Computed bulk modulus and elastic constant C13 for crystals that contain oxygen

The following table contains calculated bulk modulus and elastic constant C13 for 10 crystals that contain oxygen. The calculations were done with MACE-MPA-0 in MACE 0.3.16.

| crystal | structure | bulk modulus (GPa) | C13 (GPa) |
|---|---|---|---|
| ReMo2O9 | P-3m1 | 193 | 154.0 |
| SnSiO4 | P-42_1m | 210 | 148.4 |
| HfO2 | P4_2/mnm | 211 | 148.2 |
| HfNbGe2O8 | I-4 | 203 | 127.1 |
| AlGaHgO4 | R3m | 154 | 105.6 |
| ScAl3Cu2O8 | R-3m | 163 | 99.6 |
| Ca2TiSnO6 | P4/mmm | 169 | 95.5 |
| Ca2SnPbO6 | P4/mmm | 140 | 76.6 |
| SrCaO2 | P-3m1 | 94 | 23.6 |
| SiO2 | P4_12_12 | 17 | -4.1 |

Crystals with a higher elastic constant C13 tend to have a higher bulk modulus as well, although the trend is not without exceptions. For ReMo2O9 and HfO2, the trend is reversed: ReMo2O9 has the higher elastic constant C13 of the two (154.0 GPa and 148.2 GPa), but the bulk modulus of ReMo2O9 (193 GPa) is lower than that of HfO2 (211 GPa).